Each row of the table is one of 12 crystals of space group C2/c, and the columns give the formation energy, volume per atom and net spin moment per atom. These values were obtained by calculation with PBE+U in VASP.

```
crystal     formation energy (eV/atom)  volume per atom (Å³)  net moment per atom (μB)
K4Cr2O5                         -1.804                 19.21                       0.0
NaCoSi2O6                       -2.583                 11.08                       0.0
BaCoGe2O6                       -2.252                 13.82                       0.0
Mg2Nb2MnO8                      -2.949                 11.85                       0.0
VAg2O3F                         -1.599                 15.55                       0.0
NiAgW2O8                        -1.721                 12.09                       0.2
Rb3LiMnO4                       -1.667                 18.85                       0.3
Ca3MnSi2O8                      -3.229                 12.66                       0.4
SrEu2Ge3O9                      -2.715                 16.59                       0.9
VMn2O5                          -2.124                 10.97                       1.1
EuPt2B2                         -0.603                 15.50                       1.4
CaEu2O3                         -3.120                 16.28                       2.3
```

If you look for a link between net spin moment per atom and formation energy here, you will not find a clear one. Averaged over the 3 crystals that contain europium, the net spin moment per atom is 1.5 μB, compared with 0.2 μB for the remaining crystals.